The table lists the band gap and mean nearest-neighbour distance of 10 crystals that contain cadmium, calculated with revPBE+D3(BJ) in Quantum ESPRESSO.

| crystal | structure | band gap (eV) | mean nearest-neighbour distance (Å) |
|---|---|---|---|
| BaCd | CsCl type | 0.000 | 3.62 |
| Mg2CdAg | Heusler | 0.000 | 2.87 |
| CdO | rock salt | 0.000 | 2.37 |
| Li3Cd | Fm-3m | 0.000 | 2.74 |
| CdPbSeS | R3m | 0.645 | 2.82 |
| CdSe | zinc blende | 0.693 | 2.64 |
| CdTe | wurtzite | 0.867 | 2.81 |
| Cd2SeS | P3m1 | 0.870 | 2.56 |
| CdPbI4 | P3m1 | 1.907 | 3.12 |
| CdCl2 | P4_2/nmc | 2.732 | 2.54 |

Within this set, the mean nearest-neighbour distance does not follow the band gap in any recognizable way. Of all entries, BaCd has the largest mean nearest-neighbour distance, at 3.62 Å. CdO has the smallest, at 2.37 Å.